Values of band gap and effective electron mass across crystals that contain niobium

Below are calculated band gap and effective electron mass for 6 crystals that contain niobium. The method throughout is MS2, and the code is VASP 6.6.1. The crystal structures were relaxed beforehand with r2SCAN, not with the method used for these values. The mean atomic mass column is taken from the formula, not from any of the runs.

```
crystal	structure	band gap (eV)	electron mass (mₑ)	mean atomic mass (u)
K4NbVAg2S8	F222	1.7	4.482	48.3
TaNb2AsO10	Pm	1.8	0.991	43.0
TaNb2VO10	Pm	2.0	1.796	41.3
Na2TaNbO6	R3	3.0	0.733	41.6
LaYTaNbO8	P2	3.8	2.290	52.5
LaScTaNbO8	P2	3.9	2.142	48.8
```

The largest effective electron mass belongs to K4NbVAg2S8, with 4.482 mₑ, and the smallest effective electron mass to Na2TaNbO6, with 0.733 mₑ. If you sort by mean atomic mass, you will see the effective electron mass climb along with it for most of the crystals, though not for every one. Take TaNb2AsO10 (mean atomic mass 43.0 u, effective electron mass 0.991 mₑ) and TaNb2VO10 (mean atomic mass 41.3 u, effective electron mass 1.796 mₑ). The first has the higher mean atomic mass, but its effective electron mass is smaller, which goes against the trend.